**Band gap and ionisation energy of films with (001) faces**

For 11 films with (001) faces we calculated the band gap and ionisation energy with RPBE in SIESTA 5.4.2, and the table collects those values. Just so it's clear, the relaxation of the structures was done earlier, with PBE.

| crystal | crystal structure | film | band gap (eV) | ionisation energy (eV) |
|---|---|---|---|---|
| HfSiO4(001) | I4_1/a | 10.5 Å | 4.5 | 7.19 |
| SrZrO3(001) | Pnma | 8.7 Å | 3.5 | 5.28 |
| CaSe(001) | rock salt | 17.9 Å | 2.4 | 4.59 |
| ScTaO4(001) | P2/c | 7.7 Å | 3.0 | 6.18 |
| ScAlO3(001) | C2/m | 6.4 Å | 3.9 | 6.02 |
| HfO2(001) | P2_1/c | 7.9 Å | 4.4 | 6.88 |
| Ag2CO3(001) | P2_1/m | 10.0 Å | 1.2 | 5.83 |
| Ag2Te(001) | P2_1/c | 7.7 Å | 0.6 | 4.26 |
| Sc2AlN3(001) | I4/mmm | 6.5 Å | 0.8 | 2.62 |
| MgTi2O5(001) | Cmcm | 5.1 Å | 2.7 | 5.59 |
| MoPbO4(001) | I4_1/a | 15.4 Å | 2.7 | 6.95 |

For ionisation energy, the two ends are HfSiO4(001) at 7.19 eV and Sc2AlN3(001) at 2.62 eV. Now compare ionisation energy with band gap: crystals with a higher ionisation energy mostly have a larger band gap too.

Not every crystal fits, though. MoPbO4(001) has an ionisation energy of 6.95 eV against 6.02 eV for ScAlO3(001), but its band gap, at 2.7 eV, is smaller than the 3.9 eV of ScAlO3(001). The 8 crystals that contain oxygen have a mean ionisation energy of 6.24 eV, and the rest have one of 3.82 eV.